## Crystals of space group Pm-3m: mean nearest-neighbour distance, density and formation energy

Listed: mean nearest-neighbour distance, density and formation energy of 12 crystals of space group Pm-3m. All values were calculated with r2SCAN in VASP 6.6.1.

| crystal | mean nearest-neighbour distance (Å) | density (g/cm³) | formation energy (eV/atom) |
|---|---|---|---|
| ScAg3C | 2.352 | 7.7 | 0.6077 |
| Ga3InSb4 | 2.920 | 6.8 | 0.0589 |
| Mn4Co8PbSb3 | 2.570 | 9.7 | -0.1210 |
| LiAlAg2 | 2.709 | 6.7 | -0.1681 |
| SnPb3Te4 | 3.248 | 7.6 | -0.4422 |
| LiGa2Pd | 2.656 | 7.2 | -0.4667 |
| TaV3C4 | 2.127 | 8.2 | -0.5789 |
| V4C3N | 2.070 | 5.9 | -0.7241 |
| Ti3InN4 | 2.183 | 6.3 | -1.2270 |
| Sr3SnTe4 | 3.321 | 5.1 | -1.5681 |
| K4I3Cl | 3.472 | 2.8 | -1.8880 |
| Sc3ZrN4 | 2.263 | 5.1 | -2.2052 |

Where the formation energy is higher, the density is mostly higher too. An exception is Ga3InSb4: its formation energy is higher than that of TaV3C4 (0.0589 eV/atom against -0.5789 eV/atom), yet its density is lower (6.8 g/cm³ against 8.2 g/cm³).